### Maximum shift of a host atom and gap between filled and empty levels of point defects in crystals that contain sulfur

For 11 point defects in crystals that contain sulfur, the maximum shift of a host atom and gap between filled and empty levels were calculated with PBE in the unnamed code, and the table gathers the results.

| crystal | crystal structure | defect | max. shift of a host atom (Å) | gap between filled and empty levels (eV) |
|---|---|---|---|---|
| Be4Se3S | P-43m | O interstitial, cell of 65 atoms | 0.7 | 2.30 |
| MgZn2S3 | R3m | S vacancy (site 1 of 6), cell of 35 atoms | 0.8 | 1.72 |
| MgCdSeS | P3m1 | Mg-on-Cd antisite, cell of 36 atoms | 0.1 | 1.49 |
| ZnHg2SeS2 | P3m1 | Se vacancy, cell of 23 atoms | 0.6 | 0.48 |
| SnSeS | – | S vacancy, sheet, cell of 35 atoms | 0.6 | 0.33 |
| Ga3InS6 | R3 | In-on-Ga antisite (site 3 of 3), cell of 30 atoms | 0.1 | 0.33 |
| GaInS3 | R3c | S interstitial, cell of 31 atoms | 0.6 | 0.16 |
| MgCd2Te2S | I-4m2 | Te-on-Cd antisite, cell of 30 atoms | 0.4 | 0.06 |
| CdCu2SnS4 | I-42m | H interstitial, cell of 33 atoms | 0.7 | 0.00 |
| Al2S3 | Cc | Al vacancy (site 2 of 2), cell of 29 atoms | 1.0 | 0.00 |
| Cu3TeS3Cl | R3m | Cu vacancy, cell of 31 atoms | 0.1 | 0.00 |

Those that contain selenium, 4 in all, reach a mean gap between filled and empty levels of 1.15 eV, while the remaining crystals average 0.32 eV. There is no obvious trend linking gap between filled and empty levels to maximum shift of a host atom among these crystals.